# Films that contain oxygen: ionisation energy and maximum atomic spin moment

Here are 8 films that contain oxygen with their ionisation energy and maximum atomic spin moment. The values come from PBEsol calculations run in the unnamed code.

| crystal | crystal structure | film | ionisation energy (eV) | max. spin moment of an atom (μB) |
|---|---|---|---|---|
| Zn2CuAs2O8(001) | P-1 | 18.8 Å | 7.08 | 0.6 |
| Ba2CuP2O8(001) | C2/m | 13.2 Å | 5.00 | 0.6 |
| Ba3IrO6(010) | C2/m | 6.0 Å | 3.27 | 1.1 |
| MoO2(111) | fluorite | 8.5 Å | 4.67 | 1.4 |
| TiCrO4(100) | Pmn2_1 | 5.8 Å | 5.48 | 2.0 |
| TaCrO4(100) | Pmn2_1 | 7.6 Å | 5.28 | 2.3 |
| Ba2FeBiO6(110) | Fm-3m | 11.7 Å | 4.59 | 2.3 |
| GdGaO3(11-20) | – | 7 Å, Ga at the surface | 6.43 | 6.8 |

In this set, knowing the maximum atomic spin moment doesn't tell you much about the ionisation energy.